This page gives calculated lattice parameter c, band gap, lattice parameter b and volume per atom for 7 crystals of space group P1 that contain oxygen. The calculations were done in the unnamed code at the HSE06 level.

```
crystal,c (Å),band gap (eV),b (Å),volume per atom (Å³)
ZrTiV2O8,5.5004,2.236,4.9385,10.48
TaV3O10,6.4898,3.323,5.3983,10.81
Ge3Se4O2,6.7689,2.231,6.0319,23.48
Ge3Se5O,7.1488,1.947,6.1727,25.70
TiGe3N4O2,5.6161,4.433,5.6071,14.62
Ta3VO10,6.7090,3.622,5.4817,11.61
Ti3GeN4O2,5.8013,3.584,5.7771,15.75
```

Ranking the crystals by volume per atom gives exactly the ranking by lattice parameter b, with no crystal out of place. In terms of lattice parameter b, ZrTiV2O8 sits at the low end with 4.9385 Å and Ge3Se5O at the high end with 6.1727 Å. If we split the table, the 3 crystals that contain vanadium average 5.2728 Å in lattice parameter b, and the remaining ones 5.8972 Å. Calculations like these don't tell us whether all of these crystals can actually be made, and some of them exist only on paper.